# Table of mean nearest-neighbour distance and density for elemental crystals

For 12 elemental crystals we computed the mean nearest-neighbour distance and density at the r2SCAN+D3(BJ) level in VASP 6.6.1. The results are given in the following table.

```
crystal	structure	mean nearest-neighbour distance (Å)	density (g/cm³)
In	bcc	3.23	7.3
I	I4/mmm	3.21	5.5
Te	Pm-3m	3.17	6.7
Bi	R-3m	3.07	9.8
Ag	fcc	2.88	10.6
Sn	P6_3/mmc	2.82	5.7
I	Cmce	2.77	5.1
As	hcp	2.73	6.2
P	Pm-3m	2.42	3.6
P	P4_2/mnm	2.05	2.8
Cl	Cmce	2.00	2.3
O	P3_221	1.43	2.3
```

- For the mean nearest-neighbour distance, the range runs from 1.43 Å for O up to 3.23 Å for In.
- The density and the mean nearest-neighbour distance mostly move together here. A crystal with a higher density usually also has a larger mean nearest-neighbour distance.
- The trend does not hold for Ag and I (I4/mmm). The density is 10.6 g/cm³ for Ag and 5.5 g/cm³ for I (I4/mmm), while the mean nearest-neighbour distance is 2.88 Å for Ag, which is smaller than the 3.21 Å of I (I4/mmm).